# Table: surface energy and work function for films that contain gold

We calculate surface energy and work function for 10 films that contain gold with PBEsol, using CP2K 2026.2, and list them below.

| crystal | crystal structure | film | surface energy (J/m²) | work function (eV) |
|---|---|---|---|---|
| Ti2CoAuGe2(100) | Pmn2_1 | 5.7 Å | 1.8 | 4.782 |
| Ag3Au(111) | Cu3Au type | 7.0 Å | 1.1 | 4.927 |
| Au5Sn(10-10) | R32 | 7.4 Å | 1.0 | 4.981 |
| LiInCuAu(110) | F-43m | 6.6 Å | 0.9 | 4.024 |
| CuAuSn2(11-20) | P-6m2 | 10.6 Å | 0.8 | 4.473 |
| AuSn(11-20) | NiAs type | 8.7 Å | 0.8 | 4.478 |
| Ca3Au(100) | Pnma | 7.8 Å | 0.6 | 2.367 |
| K2Au3(100) | Immm | 7.3 Å | 0.5 | 3.286 |
| CuAuSn8(010) | C222 | 11.6 Å | 0.4 | 4.176 |
| AuSn4(010) | Ccce | 11.7 Å | 0.4 | 4.123 |

Crystals with a higher surface energy tend to have a larger work function as well. Not every pair follows the rule. The surface energy of Ca3Au(100) is higher than that of CuAuSn8(010), 0.6 J/m² against 0.4 J/m², yet its work function, 2.367 eV, is smaller than that of CuAuSn8(010), 4.176 eV. The work function ranges from 2.367 eV for Ca3Au(100) to 4.981 eV for Au5Sn(10-10).